Crystals with the Heusler structure and their calculated lattice parameter a, formation energy and density of states near the Fermi level

The table below lists the lattice parameter a, formation energy and density of states near the Fermi level of 6 crystals with the Heusler structure. All values were calculated with rSCAN in GPAW 26.7.0.

```
crystal  a (Å)  formation energy (eV/atom)  DOS within 0.2 eV of the Fermi level (states/eV per atom)
TaNbW2    6.45                       -0.06                                                        0.7
TiTaW2    6.39                        0.00                                                        1.1
NbIrRu2   6.21                        0.14                                                        1.9
CuRh2Sn   6.17                       -0.37                                                        0.4
NiRh2Sn   6.15                       -0.26                                                        1.2
NbAlRu2   6.15                       -0.73                                                        0.0
```

Looking down the table, one sees that the lattice parameter a mostly follows the formation energy: crystals with a higher formation energy usually have a larger lattice parameter a. A comparison of NbIrRu2 with TaNbW2 runs against this tendency: NbIrRu2 has a higher formation energy (0.14 eV/atom against -0.06 eV/atom), and yet its lattice parameter a, 6.21 Å, is smaller than the 6.45 Å of TaNbW2.